This table holds calculated minimum direct gaps for 11 crystals that contain zinc. The method was rMGGAC, and the program VASP. The structures used were those relaxed previously with r2SCAN, a separate method. Unlike the other columns, the mean atomic mass was not calculated but derived from the formula.

```json
[
  {"crystal": "Mg3ZnO4", "structure": "P-43m", "mean atomic mass (u)": 25, "minimum direct gap (eV)": 3.5},
  {"crystal": "Mg3Zn2O5", "structure": "Immm", "mean atomic mass (u)": 28, "minimum direct gap (eV)": 3.9},
  {"crystal": "ZnGeO3", "structure": "R-3", "mean atomic mass (u)": 37, "minimum direct gap (eV)": 3.6},
  {"crystal": "ZnSe", "structure": "wurtzite", "mean atomic mass (u)": 72, "minimum direct gap (eV)": 2.7},
  {"crystal": "ZnSe", "structure": "NiAs type", "mean atomic mass (u)": 72, "minimum direct gap (eV)": 2.2},
  {"crystal": "ZnSe", "structure": "zinc blende", "mean atomic mass (u)": 72, "minimum direct gap (eV)": 2.7},
  {"crystal": "Zn2TeS", "structure": "R3m", "mean atomic mass (u)": 73, "minimum direct gap (eV)": 1.4},
  {"crystal": "CsZnP", "structure": "P-6m2", "mean atomic mass (u)": 76, "minimum direct gap (eV)": 1.7},
  {"crystal": "CsZnAs", "structure": "P-6m2", "mean atomic mass (u)": 91, "minimum direct gap (eV)": 1.4},
  {"crystal": "CsZnSb", "structure": "P-6m2", "mean atomic mass (u)": 107, "minimum direct gap (eV)": 1.6},
  {"crystal": "ZnAu2GeTe2Se2", "structure": "P1", "mean atomic mass (u)": 118, "minimum direct gap (eV)": 1.6}
]
```

A larger minimum direct gap mostly goes together with a lower mean atomic mass in this table. CsZnSb and Zn2TeS do not follow the tendency. The minimum direct gap is 1.6 eV for CsZnSb and 1.4 eV for Zn2TeS, so larger for CsZnSb, while the mean atomic mass of CsZnSb (107 u) is higher than that of Zn2TeS (73 u).

The tendency is broken by ZnAu2GeTe2Se2 and CsZnAs as well. The minimum direct gap is larger for ZnAu2GeTe2Se2 (1.6 eV) than for CsZnAs (1.4 eV), while the mean atomic mass of ZnAu2GeTe2Se2 (118 u) is higher than the mean atomic mass of CsZnAs (91 u). Averaged over the 3 crystals that contain oxygen, the minimum direct gap is 3.7 eV, against 1.9 eV for the remaining crystals. The minimum direct gap follows no single direction in the series CsZnP 1.7 eV, CsZnAs 1.4 eV, CsZnSb 1.6 eV, in which one element descends its group.